I calculated the work function and maximum atomic spin moment of 19 films with (100) faces that contain oxygen with PBE, using VASP, and collect the results in the table below.

| crystal | crystal structure | film | work function (eV) | max. spin moment of an atom (μB) |
|---|---|---|---|---|
| BaSrCuO3(100) | Pmmn | 7.4 Å | 2.2 | 0.08 |
| YTiO3(100) | Pnma | 8.6 Å | 3.2 | 0.68 |
| TiTaO4(100) | I-4m2 | 7.9 Å | 3.6 | 0.58 |
| CeRuPO(100) | P4/nmm | 8.0 Å | 3.8 | 0.57 |
| CaCoCu4O6(100) | – | 8 Å, Ca at the surface | 4.1 | 2.45 |
| TaVO4(100) | Cmmm | 9.9 Å | 4.2 | 2.20 |
| NbVO4(100) | Imm2 | 6.0 Å | 4.3 | 1.60 |
| Ru3W3Se2O10(100) | – | 10 Å, Se at the surface | 4.6 | 0.48 |
| MoO2(100) | P4_2/mnm | 11.7 Å | 4.7 | 1.83 |
| Ru3W3S2O10(100) | – | 10 Å, S at the surface | 4.8 | 0.60 |
| TaCrO4(100) | Cmmm | 9.8 Å | 5.0 | 3.07 |
| VTeO(100) | Cmmm | 9.6 Å | 5.0 | 2.02 |
| V2SeO3(100) | – | 9 Å, Se at the surface | 5.2 | 1.46 |
| CoCu2O3(100) | Pmmn | 7.6 Å | 5.2 | 2.38 |
| VO2(100) | P4_2/mnm | 4.6 Å | 5.5 | 1.04 |
| CrMoO4(100) | Cmmm | 13.0 Å | 5.7 | 2.63 |
| TiRuO4(100) | Cmmm | 6.5 Å | 5.8 | 1.30 |
| V2SO3(100) | – | 9 Å, S at the surface | 5.9 | 1.42 |
| IrSnO4(100) | Cmmm | 13.3 Å | 6.4 | 0.41 |

The maximum atomic spin moment ranges from 0.08 μB for BaSrCuO3(100) to 3.07 μB for TaCrO4(100). The work functions and maximum atomic spin moments in the table do not vary together in any evident manner. I find a mean maximum atomic spin moment of 0.74 μB for the 4 crystals that contain ruthenium, and of 1.59 μB for the rest.